For 6 films with (11-20) faces that contain fluorine, the mean nearest-neighbour distance, ionisation energy and surface energy were calculated with PBEsol using SIESTA, and the results are given in the following table.

```
crystal          crystal structure    film  mean nearest-neighbour distance (Å)  ionisation energy (eV)  surface energy (J/m²)
CsAsF6(11-20)                  R-3  11.1 Å                                 1.95                   9.109                  0.107
BaSrF4(11-20)                 R-3m   4.3 Å                                 2.42                   6.550                  0.558
CaHfO2F2(11-20)                R3m   7.4 Å                                 2.07                   5.573                  0.896
ZnCdPF(11-20)                P-6m2   6.1 Å                                 2.29                   5.300                  0.513
BaSrI2F2(11-20)               R-3m   8.5 Å                                 2.83                   5.267                  0.137
CsNaF2(11-20)                 R-3m   9.5 Å                                 2.42                   4.965                  0.287
```

A lower ionisation energy was usually found in the crystals whose mean nearest-neighbour distance was larger. One exception was BaSrF4(11-20), whose mean nearest-neighbour distance of 2.42 Å was larger than the 2.29 Å of ZnCdPF(11-20), while its ionisation energy, 6.550 eV, was higher than that of ZnCdPF(11-20), 5.300 eV. The highest ionisation energy in the table was that of CsAsF6(11-20) (9.109 eV), and the lowest was that of CsNaF2(11-20) (4.965 eV).